**Volume per atom and density for a set of crystals that contain bismuth**

The table below lists the volume per atom and density of 16 crystals that contain bismuth, calculated with HSE06+D3 in VASP 6.6.1.

```json
[
  {"crystal": "Bi2TeS2 (R-3m)", "volume per atom (Å³)": 29.2, "density (g/cm³)": 6.94},
  {"crystal": "Bi6Te3Se4S2 (P-1)", "volume per atom (Å³)": 30.4, "density (g/cm³)": 7.34},
  {"crystal": "Y2Bi2Te3S3 (Pm)", "volume per atom (Å³)": 30.2, "density (g/cm³)": 5.91},
  {"crystal": "Bi2Te2Se (R-3m)", "volume per atom (Å³)": 32.6, "density (g/cm³)": 7.67},
  {"crystal": "Bi6Te3Se4S2 (Cm)", "volume per atom (Å³)": 30.4, "density (g/cm³)": 7.35},
  {"crystal": "InBiS3 (R3m)", "volume per atom (Å³)": 24.4, "density (g/cm³)": 5.73},
  {"crystal": "Al2Bi2Te3S3 (Pm)", "volume per atom (Å³)": 26.8, "density (g/cm³)": 5.88},
  {"crystal": "InBiTe3 (R3m)", "volume per atom (Å³)": 32.9, "density (g/cm³)": 7.13},
  {"crystal": "Bi3SbS8 (Cm)", "volume per atom (Å³)": 24.1, "density (g/cm³)": 5.77},
  {"crystal": "Bi4TeSe3S2 (Cm)", "volume per atom (Å³)": 29.0, "density (g/cm³)": 7.24},
  {"crystal": "Bi2Sb2Te3S3 (Pm)", "volume per atom (Å³)": 30.0, "density (g/cm³)": 6.32},
  {"crystal": "Bi2Te2S (R-3m)", "volume per atom (Å³)": 31.4, "density (g/cm³)": 7.45},
  {"crystal": "InBiSe3 (R3m)", "volume per atom (Å³)": 27.3, "density (g/cm³)": 6.81},
  {"crystal": "Bi2TeSe2 (R-3m)", "volume per atom (Å³)": 30.9, "density (g/cm³)": 7.55},
  {"crystal": "Bi2Se2S (R-3m)", "volume per atom (Å³)": 28.1, "density (g/cm³)": 7.19},
  {"crystal": "Bi4Sb2Te3Se4S2 (P-1)", "volume per atom (Å³)": 29.8, "density (g/cm³)": 6.84}
]
```

Of all entries, Bi3SbS8 has the smallest volume per atom at 24.1 Å³, and InBiTe3 the largest at 32.9 Å³. In general, the density tends to be higher where the volume per atom is larger, though not in every case.

Y2Bi2Te3S3 goes against this trend. Its volume per atom is larger than that of Bi2Se2S, 30.2 Å³ against 28.1 Å³. Yet its density is lower, 5.91 g/cm³ against 7.19 g/cm³. InBiTe3 and Bi6Te3Se4S2 (Cm) form a further exception. The volume per atom of InBiTe3 is larger (32.9 Å³ versus 30.4 Å³), while its density (7.13 g/cm³) is lower than that of Bi6Te3Se4S2 (Cm) (7.35 g/cm³). Mean atomic mass divided by volume per atom gives the density. For mass in u and volume in Å³, a factor of 1.6605 yields g/cm³. For InBiS3 24.4 Å³, InBiSe3 27.3 Å³, InBiTe3 32.9 Å³, where a single element moves down its group, the volume per atom rises from each crystal to the next.